The following table gathers calculated volume per atom, net spin moment per atom and formation energy for 8 crystals of space group P4_2/mnm. The calculations were performed in VASP 6.6.1 at the PBE level. The mean atomic mass requires no calculation, being determined by the composition.

```
crystal   volume per atom (Å³)  net moment per atom (μB)  mean atomic mass (u)  formation energy (eV/atom)
Ta6V4Au5                 16.79                      0.00                   152                        0.00
ZrFe4Sb2                 16.01                      1.15                    80                       -0.10
LaNi4As2                 15.05                      0.00                    75                       -0.58
ZrFe4As2                 13.60                      0.95                    66                       -0.40
YFe4As2                  14.41                      1.03                    66                       -0.43
ZrNi4P2                  12.26                      0.00                    55                       -0.82
ZrFe4P2                  12.24                      0.74                    54                       -0.72
Al2GaNi                  15.76                      0.00                    46                       -0.29
```

Down the group, the net spin moment per atom increases steadily: ZrFe4P2 0.74 μB, ZrFe4As2 0.95 μB, ZrFe4Sb2 1.15 μB. No evident connection between the mean atomic mass and the net spin moment per atom emerges from these values.